## Data brief: distance to the site's neighbours and change in volume per atom of rhodium-doped crystals

This brief covers 8 rhodium-doped crystals. Their distance to the site's neighbours and change in volume per atom were calculated with PBEsol, run in the unnamed code.

```
crystal  crystal structure                      defect  mean distance to neighbours (Å)  change in volume (%)
Ni                     fcc  Rh-doped, cell of 27 atoms                            2.481                   1.5
CoSi2             fluorite  Rh-doped, cell of 24 atoms                            2.333                   1.0
Cu2O                 Pn-3m  Rh-doped, cell of 24 atoms                            2.013                   0.5
HfN              rock salt  Rh-doped, cell of 32 atoms                            2.329                   0.1
Mo                     bcc  Rh-doped, cell of 32 atoms                            2.749                  -0.3
HfO2                P2_1/c  Rh-doped, cell of 24 atoms                            2.144                  -0.5
CaF2              fluorite  Rh-doped, cell of 24 atoms                            2.320                  -0.9
Nb                     bcc  Rh-doped, cell of 32 atoms                            2.798                  -1.0
```

In this table the distance to the site's neighbours and the change in volume per atom show no clear relation. Rh-doped Nb has the largest distance to the site's neighbours (2.798 Å), while Rh-doped Cu2O has the smallest distance to the site's neighbours (2.013 Å). Rh-doped CoSi2 (2.333 Å) and Rh-doped CaF2 (2.320 Å) differ little in distance to the site's neighbours. Their change in volume per atom, however, is 1.0 % and -0.9 % respectively.